For 11 films that contain nickel, we calculated the maximum atomic spin moment and work function with WC in SIESTA 5.4.2, and the results are gathered in the table below. Before these calculations, the structures were relaxed with a different method, PBEsol.

```
crystal        crystal structure    film  max. spin moment of an atom (μB)  work function (eV)
Fe2Ni3Pt(110)             P4/mmm   5.4 Å                             3.089                 4.6
Fe5Co4Ni(110)             P4/mmm   5.9 Å                             3.024                 4.7
FeCoNi(100)                 I4mm   3.7 Å                             2.991                 3.9
Fe2CoNi(110)              P4/mmm   8.1 Å                             2.983                 4.7
FeCo2Ni(100)               I-4m2   5.2 Å                             2.942                 4.4
Fe3NiP2(100)              Pmn2_1   5.3 Å                             2.308                 4.5
CoNi(110)                 P4/mmm  10.3 Å                             1.911                 4.6
CoNi2Cu(110)                Pmm2   6.0 Å                             1.773                 5.1
CoNi4(001)                  C2/m  10.5 Å                             1.695                 4.4
Ni3Pd(110)                  Pmmm   6.2 Å                             0.791                 5.0
NiCu(110)                   C2/m   7.1 Å                             0.573                 4.3
```

Among these crystals, CoNi2Cu(110) has the largest work function, at 5.1 eV, and FeCoNi(100) the smallest work function, at 3.9 eV. For this set of crystals, the work function and the maximum atomic spin moment vary without any clear link between them.